**Calculated Fermi velocity, elastic constant C44 and maximum zone-centre phonon frequency without LO shift for crystals that contain silver**

Below are Fermi velocity, elastic constant C44 and maximum zone-centre phonon frequency without LO shift of 9 crystals that contain silver. None of the values is measured. They were computed in the unnamed code with PBE. The mean atomic mass column needs no calculation. The formula alone fixes it.

| crystal | mean Fermi velocity (×10⁵ m/s) | C44 (GPa) | max. phonon at Γ, no LO shift (cm⁻¹) | mean atomic mass (u) |
|---|---|---|---|---|
| Ti2CuAg (P4mm) | 3.761 | 82.6 | 291.0 | 67 |
| NiAg (P4/mmm) | 2.636 | 71.3 | 222.4 | 83 |
| NiCuAgSn (F-43m) | 7.994 | 58.2 | 173.0 | 87 |
| ZnCu2Ag (Heusler) | 12.177 | 56.5 | 187.4 | 75 |
| Mg2ZnAg (Heusler) | 12.426 | 47.0 | 224.9 | 55 |
| MgTiTlAg (F-43m) | 2.604 | 46.3 | 210.5 | 96 |
| InAg3 (Cu3Au type) | 11.803 | 34.9 | 139.8 | 110 |
| ZnCd2Ag (Heusler) | 13.423 | 24.9 | 118.8 | 100 |
| ZnIn2Ag (Heusler) | 13.876 | 4.3 | 89.7 | 101 |

The trend is positive. A higher maximum zone-centre phonon frequency without LO shift usually comes with a higher elastic constant C44. Mg2ZnAg goes against this trend. Its maximum zone-centre phonon frequency without LO shift is higher than that of NiCuAgSn, 224.9 cm⁻¹ against 173.0 cm⁻¹. Yet its elastic constant C44 is lower, 47.0 GPa against 58.2 GPa. Of the crystals listed, 3 contain copper. On average, their elastic constant C44 is 65.8 GPa. For the others it is 38.1 GPa.